**Films that contain lithium compared by band gap, surface energy and work function**

Here we collect 19 films that contain lithium and list their band gap, surface energy and work function. All values were calculated with PBEsol, using Quantum ESPRESSO 7.5.

\begin{tabular}{lrrrrr}
\hline
crystal & crystal structure & film & band gap (eV) & surface energy (J/m²) & work function (eV) \\
\hline
CaLi4N2(110) & I4\_1/amd & 5.3 Å & 0.0 & 1.4 & 2.54 \\
LiZn(111) & Fd-3m & 7.0 Å & 0.0 & 0.8 & 2.91 \\
LiAg3(100) & I4/mmm & 8.0 Å & 0.0 & 1.0 & 3.90 \\
LiNbS2(10-10) & P6\_3/mmc & 14.4 Å & 0.0 & 1.6 & 4.66 \\
Li5Mg(11-20) & P-6m2 & 7.7 Å & 0.0 & 0.6 & 3.11 \\
Li3AlGa2O6(100) & C2/m & 4.2 Å & 0.0 & 2.4 & 5.00 \\
LiAu3(111) & Cu3Au type & 11.5 Å & 0.0 & 1.0 & 4.78 \\
BaLiBi(11-20) & P-6m2 & 7.3 Å & 0.0 & 0.7 & 3.21 \\
LiYSi(10-10) & P-62m & 12.0 Å & 0.0 & 1.5 & 2.95 \\
Li4Mg(100) & C2/m & 6.8 Å & 0.0 & 0.6 & 3.07 \\
Na2LiSbO4(11-20) & P-6m2 & 7.2 Å & 0.0 & 0.2 & 4.34 \\
LiMgAs(100) & P4/nmm & 11.8 Å & 0.0 & 0.9 & 3.68 \\
Li6SbAs(10-10) & R-3m & 5.2 Å & 0.0 & 0.9 & 3.61 \\
Na2LiTe3(100) & Cmcm & 21.1 Å & 0.0 & 0.3 & 3.71 \\
LiNiSO(11-20) & R3m & 9.1 Å & 0.0 & 0.8 & 4.55 \\
Li3Cd(110) & Fm-3m & 4.7 Å & 0.0 & 0.6 & 3.08 \\
Li2RuSb2(010) & Cmcm & 7.0 Å & 0.0 & 0.2 & 3.89 \\
Li2Sn5(100) & P4/mbm & 15.2 Å & 0.0 & 0.5 & 3.79 \\
Li2GaPTe(110) & P4/mmm & 5.0 Å & 0.0 & 0.4 & 5.00 \\
\hline
\end{tabular}

Among the crystals that contain antimony, of which there are 3, the surface energy averages 0.4 J/m². The rest of the table averages 0.9 J/m². Knowing the surface energy of a crystal here tells you little about its work function.